Crystals of space group Pm with their computed effective electron mass, minimum direct gap and formation energy

The table below lists the effective electron mass, minimum direct gap and formation energy of 9 crystals of space group Pm. All values were calculated with PBEsol in Quantum ESPRESSO.

```
crystal    electron mass (mₑ)  minimum direct gap (eV)  formation energy (eV/atom)
Ga5In3N8                 0.09                      0.8                     −0.3680
AlGaIn2P4                0.13                      1.1                     −0.3348
ZrZnAl2N4                0.35                      2.5                     −1.1482
ZnAl2SiN4                0.31                      2.4                     −1.1424
Ga3AlN4                  0.21                      2.4                     −0.8279
Y3Sc2InN6                0.24                      0.5                     −1.5725
KCuH2O2                  0.62                      0.8                     −0.9310
ZnCd3Te4                 0.06                      0.7                     −0.3607
Si2GeSnO8                0.34                      2.3                     −2.1805
```

Crystals with a larger effective electron mass tend to have a lower formation energy, though the trend has exceptions. The trend does not hold for KCuH2O2 compared with Y3Sc2InN6. Although KCuH2O2 has the larger effective electron mass, 0.62 mₑ against 0.24 mₑ, its formation energy of −0.9310 eV/atom is higher than the −1.5725 eV/atom of Y3Sc2InN6. The highest formation energy in the table belongs to AlGaIn2P4, at −0.3348 eV/atom. At the other end, Si2GeSnO8 has the lowest formation energy, at −2.1805 eV/atom. A mean formation energy of −0.5102 eV/atom is found for the 3 crystals that contain gallium, against −1.2226 eV/atom for the remaining ones.

Whether a crystal in this list can be made is a separate question that such calculations do not answer, and some exist only on paper.